The minimum direct gap and mean nearest-neighbour distance of films with (110) faces as calculated

Below are 6 films with (110) faces with their minimum direct gap and mean nearest-neighbour distance. All values are calculated, with LDA in CP2K 2026.2.

| crystal | crystal structure | film | minimum direct gap (eV) | mean nearest-neighbour distance (Å) |
|---|---|---|---|---|
| InAs(110) | zinc blende | 4.3 Å | 1.59 | 2.5703 |
| GaP(110) | zinc blende | 15.6 Å | 1.61 | 2.3250 |
| ZnTe(110) | zinc blende | 12.8 Å | 1.79 | 2.5784 |
| LaSO(110) | Cmce | 10.9 Å | 1.82 | 2.2087 |
| ZrO2(110) | I4_1/amd | 7.1 Å | 3.21 | 1.9820 |
| YPO4(110) | I4_1/amd | 12.2 Å | 4.84 | 1.6586 |

No crystal here has a minimum direct gap above that of YPO4(110) (4.84 eV) or below that of InAs(110) (1.59 eV). Where the minimum direct gap is larger, the mean nearest-neighbour distance tends to be smaller. The tendency does not hold for ZnTe(110) and InAs(110). The minimum direct gap of ZnTe(110) is larger (1.79 eV against 1.59 eV), but its mean nearest-neighbour distance (2.5784 Å) is larger than that of InAs(110) (2.5703 Å). Averaged over the 3 crystals that contain oxygen, the minimum direct gap is 3.29 eV. For the rest it is 1.66 eV.